Below are 16 crystals that contain germanium. Their band gaps come from calculations with PBEsol+D3(BJ) in VASP 6.6.1. The structures used here come from an earlier relaxation with PBEsol. The mean atomic mass is fixed by the formula. The calculations do not change it.

| crystal | structure | band gap (eV) | mean atomic mass (u) |
|---|---|---|---|
| GeSn | P3m1 | 0.0 | 96 |
| SiGe2Pb | R3m | 0.0 | 95 |
| BaGe3 | P6_3/mmc | 0.0 | 89 |
| Ge2Sn | P-3m1 | 0.0 | 88 |
| SiGe3Sn2 | Cm | 0.0 | 81 |
| CsKGe2Cl6 | P4/mmm | 0.5 | 53 |
| Na2In2GeS6 | Cc | 2.3 | 49 |
| GeS2 | I-42d | 2.3 | 46 |
| Ge3N4 | P6_3/m | 1.9 | 39 |
| MgGa2GeN4 | I-4 | 2.0 | 37 |
| MgGeN2 | Pna2_1 | 2.7 | 31 |
| Si3Ge3N8 | C2 | 2.9 | 30 |
| Si3Ge3N8 | Pm | 3.3 | 30 |
| SiGeO4 | P321 | 3.6 | 27 |
| Si2GeN4 | P2_1/m | 3.6 | 26 |
| Si5GeN8 | R-3m | 2.4 | 23 |

Crystals with a higher mean atomic mass mostly have a smaller band gap. This is a trend, not a strict rule. An exception is Si3Ge3N8 (Pm). Its mean atomic mass is higher than that of Si5GeN8, at 30 u against 23 u. Its band gap is larger, though, at 3.3 eV against 2.4 eV. Na2In2GeS6 and Ge3N4 do not follow the trend either. The band gap of Na2In2GeS6 (2.3 eV) is larger than the band gap of Ge3N4 (1.9 eV). This is even though the mean atomic mass of Na2In2GeS6 (49 u) is higher than that of Ge3N4 (39 u). The mean band gap is 0.0 eV for the 3 crystals that contain tin. It is 2.1 eV for the other crystals.

Some of these crystals exist only on paper. The calculations do not show whether all of them can be made.